**Densities of states near the Fermi level computed for crystals that contain tungsten**

Table 1 gives calculated values of densities of states near the Fermi level for 7 crystals that contain tungsten. The calculations used LDA and were run in PySCF 2.15.1. The crystal structures were relaxed beforehand with PBE. The column of mean atomic masses is derived from the formulas, not from the calculations.

| crystal | DOS within 0.2 eV of the Fermi level (states/eV per atom) | mean atomic mass (u) |
|---|---|---|
| W2Mo3 (C2/m) | 0.56 | 131.11 |
| WMo (Cmmm) | 0.56 | 139.90 |
| WMo (Cmme) | 0.53 | 139.90 |
| Nb2WMo3 (Cmm2) | 0.53 | 109.58 |
| WP2 (Cmc2_1) | 0.18 | 81.93 |
| WMoSi3Ge (P4mm) | 0.16 | 72.78 |
| WSi2 (I4/mmm) | 0.11 | 80.00 |

In most cases, a higher mean atomic mass goes with a higher density of states near the Fermi level. One exception concerns WMo (Cmme) and W2Mo3. Of the two, WMo (Cmme) has the higher mean atomic mass, at 139.90 u compared with 131.11 u. Its density of states near the Fermi level of 0.53 states/eV per atom is nevertheless lower than the 0.56 states/eV per atom found for W2Mo3.